Crystals of space group R-3 that contain tin: density, band gap and lattice parameter a

The density, band gap and lattice parameter a given here for 9 crystals of space group R-3 that contain tin are computed values. They come from LDA calculations carried out with VASP. The mean atomic mass in the table comes from the formula alone. No calculation was needed for it.

\begin{tabular}{lrrrr}
\hline
crystal & mean atomic mass (u) & density (g/cm³) & band gap (eV) & a (Å) \\
\hline
Li2MoSnO6 & 32.5 & 5.3 & 2.4 & 5.0404 \\
MgSnO3 & 38.2 & 5.8 & 2.9 & 5.2336 \\
CuSnO3 & 46.1 & 7.0 & 0.0 & 5.2543 \\
ZnSnO3 & 46.4 & 6.9 & 1.6 & 5.2689 \\
TaSn2BiO6 & 72.3 & 8.6 & 1.8 & 6.1237 \\
CdSnS3 & 65.5 & 5.1 & 0.4 & 6.4999 \\
HgSnS3 & 83.1 & 6.3 & 0.5 & 6.5074 \\
TiSn2Se6 & 84.3 & 6.1 & 0.0 & 6.5610 \\
CuAuSn2 & 124.5 & 10.4 & 0.0 & 7.2639 \\
\hline
\end{tabular}

There is a tendency for mean atomic mass and lattice parameter a to move in the same direction. Crystals with a higher mean atomic mass mostly show a larger lattice parameter a. The trend does not hold for TaSn2BiO6 and CdSnS3. TaSn2BiO6 has a higher mean atomic mass than CdSnS3 (72.3 u and 65.5 u). Its lattice parameter a of 6.1237 Å is still smaller than the 6.4999 Å of CdSnS3. The lattice parameter a of CuAuSn2 is the largest in this set, at 7.2639 Å. At the other end, Li2MoSnO6 has a lattice parameter a of 5.0404 Å. Of the crystals listed, 5 contain oxygen. These have a mean lattice parameter a of 5.3842 Å, compared with 6.7081 Å for the remainder.